The table lists 19 point defects in crystals that contain hydrogen with their change in volume per atom and distance to the site's neighbours. All values were calculated with PET-OMat-S in UPET 0.3.1.

\begin{tabular}{lrrrr}
\hline
crystal & crystal structure & defect & change in volume (\%) & mean distance to neighbours (Å) \\
\hline
CaHCl & P6\_3/mmc & Te-doped, cell of 24 atoms & 3.652 & 3.10 \\
BaTiH2Se2 & Pmm2 & Cl-doped, cell of 24 atoms & 0.226 & 2.94 \\
MgTlH3 & cubic perovskite & Cd-doped, cell of 40 atoms & -0.793 & 2.89 \\
Mg2AsH & P4/mmm & Se-doped, cell of 32 atoms & 0.866 & 2.88 \\
CaH2 & Pnma & Bi-doped, cell of 24 atoms & 1.281 & 2.54 \\
SrAlSnH & P3m1 & Si-doped, cell of 36 atoms & -1.737 & 2.52 \\
Na2H6SeSO10 & P1 & Hg-doped, cell of 40 atoms & 0.379 & 2.51 \\
YH3O3 & P6\_3 & Sc-doped, cell of 28 atoms & -1.978 & 2.41 \\
HfH2 & I4/mmm & Sn-doped, cell of 48 atoms & 2.382 & 2.41 \\
Mg2OsH6 & Fm-3m & Sc-doped, cell of 72 atoms & 0.219 & 2.33 \\
LiH & rock salt & Pb-doped, cell of 54 atoms & 6.577 & 2.30 \\
InH2F & P4/mmm & Cd-doped, cell of 32 atoms & -0.136 & 1.92 \\
ZnGeH6 & R-3 & Sb-doped, cell of 32 atoms & 10.917 & 1.92 \\
TiH2 & fluorite & W-doped, cell of 48 atoms & -0.193 & 1.89 \\
CdSiH6 & R-3 & Al-doped, cell of 32 atoms & 0.496 & 1.75 \\
NaLiGaH2 & I4mm & Si-doped, cell of 25 atoms & -0.702 & 1.60 \\
BaGa2H2 & P-3m1 & Si-doped, cell of 30 atoms & -0.739 & 1.57 \\
NaHO & P2\_1/m & 25\% F, +0.75\% biaxial strain in the (010) plane & -0.001 & 1.55 \\
LiAlH4 & P-43m & Ge-doped, cell of 48 atoms & 1.883 & 1.54 \\
\hline
\end{tabular}

Knowing the change in volume per atom of a crystal here does not tell us much about its distance to the site's neighbours.